Density and Grüneisen parameter for a set of crystals that contain nitrogen

Here we give the density and Grüneisen parameter of 11 crystals that contain nitrogen. The values come from PBEsol calculations in Quantum ESPRESSO.

```
crystal      structure  density (g/cm³)  Grüneisen parameter at 300 K
Al2PN              R3m             2.75                         0.848
ZrIn3N4          Pm-3m             8.06                         2.291
B2AsN            P-4m2             4.87                         1.190
Al3P2N            P3m1             2.58                         0.927
SrCaZnN2          Cmcm             4.29                         1.316
LiMgN     half-Heusler             2.46                         1.379
InN        zinc blende             6.94                         0.721
BaSrBrN           P2/m             5.03                         1.566
ScN           P6_3/mmc             3.73                         1.192
GaInN2           I-42d             6.67                         0.767
Ga4SbN3          P-43m             6.13                         1.006
```

The Grüneisen parameter is largest for ZrIn3N4 (2.291) and smallest for InN (0.721). In this table, the Grüneisen parameter and the density show no clear relation.